Table below has 8 crystals of space group P-4m2. Columns: effective hole mass, effective electron mass and volume per atom. All values calculated with SCAN+rVV10 in VASP.

```
crystal      hole mass (mₑ)  electron mass (mₑ)  volume per atom (Å³)
In3AsP2                 0.1               0.044                 26.23
Zn3HgSe4                0.2               0.080                 23.85
MgZn3Se4                0.3               0.143                 23.23
Al3AsP2                 0.4               0.303                 21.11
Al3CuAs2Te2             0.3               0.376                 24.66
Al3CuP2Se2              0.6               0.405                 20.80
Pb2SeS                  0.5               0.425                 37.08
GaBN2                   0.5               0.456                  8.34
```

The effective electron mass of GaBN2 is the largest here, 0.456 mₑ. That of In3AsP2 is the smallest, 0.044 mₑ. Trend: larger effective electron mass, larger effective hole mass. It holds for most rows, not all. Compare GaBN2 and Al3CuP2Se2. GaBN2 has the larger effective electron mass, 0.456 mₑ against 0.405 mₑ. But its effective hole mass is smaller, 0.5 mₑ against 0.6 mₑ.